**Point defects in crystals that contain tungsten: gap between filled and empty levels, substitution energy, distance to the site's neighbours and change in volume per atom**

Each row is one of 6 point defects in crystals that contain tungsten. The columns give the gap between filled and empty levels, substitution energy, distance to the site's neighbours and change in volume per atom. These were calculated in VASP 6.6.1 with LDA.

| crystal | crystal structure | defect | gap between filled and empty levels (eV) | substitution energy (eV) | mean distance to neighbours (Å) | change in volume (%) |
|---|---|---|---|---|---|---|
| Ba3W2O9 | R-3c | Sr-doped, cell of 28 atoms | 3.373 | 0.2 | 2.8390 | −1.58 |
| WS2 | P6_3/mmc | Te-doped, cell of 24 atoms | 0.016 | 6.2 | 2.5398 | 3.30 |
| WMoS4 | P-6m2 | V-doped, cell of 24 atoms | 0.000 | 0.0 | 2.3238 | −1.37 |
| WSe2 | P6_3/mmc | C-doped, cell of 24 atoms | 0.169 | 3.3 | 2.0187 | −0.71 |
| WO3 | P4/nmm | F-doped, −0.8% biaxial strain in the (001) plane, cell of 32 atoms | 0.000 | −1.0 | 1.9751 | −0.30 |
| WMoO6 | P4mm | Ta-doped, cell of 32 atoms | 0.000 | −0.5 | 1.9649 | 0.93 |

The gap between filled and empty levels and the substitution energy tend to rise together. A larger gap between filled and empty levels mostly goes with a higher substitution energy. The tendency does not hold for Sr-doped Ba3W2O9 and Te-doped WS2. The gap between filled and empty levels of Sr-doped Ba3W2O9 is larger (3.373 eV, against 0.016 eV for Te-doped WS2). Its substitution energy is lower (0.2 eV, against 6.2 eV). Defect energies here are for neutral defects. Atoms come from or go to the pure elements.